Calculated with PBE+D3(BJ) in VASP, the minimum direct gap and electron affinity of 20 films with (11-20) faces are collected in the table below. All geometries come from an earlier relaxation with PBEsol.

| crystal | crystal structure | film | minimum direct gap (eV) | electron affinity (eV) |
|---|---|---|---|---|
| GeSn2C(11-20) | R3m | 7.8 Å | 0.338 | 4.0 |
| Li2SnN2(11-20) | P-3m1 | 4.9 Å | 0.537 | 3.7 |
| Ga2InSb2As(11-20) | P3m1 | 8.6 Å | 0.910 | 3.9 |
| Al4C3(11-20) | R-3m | 8.3 Å | 1.196 | 3.8 |
| Al3AsP2(11-20) | P3m1 | 7.8 Å | 1.433 | 4.3 |
| Al2InP3(11-20) | P3m1 | 7.9 Å | 1.587 | 4.2 |
| ZnCd2Te3(11-20) | P3m1 | 6.7 Å | 1.643 | 3.6 |
| NaBiS2(11-20) | R-3m | 12.0 Å | 1.686 | 3.1 |
| AlInAsP(11-20) | P3m1 | 8.2 Å | 1.802 | 3.8 |
| AlInO3(11-20) | R3c | 10.3 Å | 1.894 | 4.7 |
| GaP(11-20) | wurtzite | 3.8 Å | 1.999 | 3.8 |
| Zn2SeS(11-20) | R3m | 7.8 Å | 2.244 | 3.6 |
| Zn3Cd2S5(11-20) | R3m | 5.9 Å | 2.319 | 3.7 |
| Zn3SeS2(11-20) | P3m1 | 5.8 Å | 2.340 | 3.6 |
| La2SO2(11-20) | P-3m1 | 8.0 Å | 2.716 | 1.6 |
| CdZnS2(11-20) | P3m1 | 3.9 Å | 2.720 | 3.5 |
| Zn3BeSeS3(11-20) | P3m1 | 7.5 Å | 2.763 | 3.2 |
| Mg2BrCl3(11-20) | P-6m2 | 4.3 Å | 3.662 | 3.4 |
| CsKBr2(11-20) | P-3m1 | 7.1 Å | 3.860 | 1.6 |
| SnC(11-20) | wurtzite | 3.6 Å, H-capped | 4.068 | 1.7 |

The 5 crystals that contain aluminium have a mean electron affinity of 4.2 eV. The others average 3.2 eV. As a general tendency, a larger electron affinity goes with a smaller minimum direct gap in this table. One exception: AlInO3(11-20) has the larger electron affinity (4.7 eV against 3.7 eV for Li2SnN2(11-20)), yet its minimum direct gap (1.894 eV) is larger than that of Li2SnN2(11-20) (0.537 eV).